**Table of surface energy, electron affinity and ionisation energy for films with (001) faces**

For each of 9 films with (001) faces, the table gives the surface energy, electron affinity and ionisation energy as calculated with PBEsol in GPAW 26.7.0.

| crystal | crystal structure | film | surface energy (J/m²) | electron affinity (eV) | ionisation energy (eV) |
|---|---|---|---|---|---|
| ZnSb2O6(001) | P4_2/mnm | 18.7 Å | 2.045 | 6.42 | 7.153 |
| OsSe2(001) | Pa-3 | 11.9 Å | 1.382 | 4.71 | 4.846 |
| TiO2(001) | I4_1/amd | 16.7 Å | 1.185 | 4.83 | 6.239 |
| Ti3O5(001) | Cmcm | 5.0 Å | 1.014 | 3.96 | 4.738 |
| Pb3Te2Se(001) | Immm | 20.1 Å | 0.407 | 4.49 | 4.539 |
| AgAsO2(001) | C2 | 6.3 Å | 0.321 | 2.94 | 5.154 |
| Bi2Se3(001) | Pnma | 11.4 Å | 0.282 | 4.35 | 5.428 |
| K3SbS4(001) | I-43m | 19.2 Å | 0.249 | 3.73 | 5.800 |
| LiCl(001) | rock salt | 7.7 Å | 0.178 | 1.19 | 7.006 |

Judged from this table, electron affinity and ionisation energy are not related in any obvious manner. Of the crystals listed, ZnSb2O6(001) has the highest ionisation energy (7.153 eV) and Pb3Te2Se(001) the lowest ionisation energy (4.539 eV).